**Calculated mean nearest-neighbour distance and surface energy of films with (100) faces**

The following table holds calculated values of the mean nearest-neighbour distance and surface energy for 12 films with (100) faces. The calculations were done with PET-MAD-S 1.6 in UPET.

\begin{tabular}{lrrrr}
\hline
crystal & crystal structure & film & mean nearest-neighbour distance (Å) & surface energy (J/m²) \\
\hline
Li2Mg(100) & Cmcm & 4.9 Å & 2.992 & 0.530 \\
MgCdF4(100) & Cmmm & 7.0 Å & 2.015 & 0.674 \\
Cu2Sb(100) & P4/nmm & 4.0 Å & 2.491 & 0.723 \\
Pt2SiSn(100) & Pmn2\_1 & 3.6 Å & 2.450 & 0.968 \\
SnSiO4(100) & P-42\_1m & 8.9 Å & 1.749 & 1.082 \\
Si2GeC(100) & P-4m2 & 5.2 Å & 2.059 & 1.312 \\
Pt2SiGe(100) & Pmn2\_1 & 5.5 Å & 2.417 & 1.417 \\
TiTaSi2Ge2(100) & C2 & 10.6 Å & 2.544 & 1.796 \\
Al4CuIr(100) & I422 & 12.1 Å & 2.504 & 1.805 \\
WMoN2(100) & Pnnm & 4.9 Å & 2.093 & 1.985 \\
NbAl3(100) & I4/mmm & 5.8 Å & 2.700 & 2.158 \\
Ta3NbN4(100) & Imm2 & 7.3 Å & 2.132 & 3.378 \\
\hline
\end{tabular}

No clear relation between the surface energy and the mean nearest-neighbour distance can be seen in this table. Of all crystals listed, Ta3NbN4(100) has the highest surface energy, at 3.378 J/m², and Li2Mg(100) the lowest, at 0.530 J/m².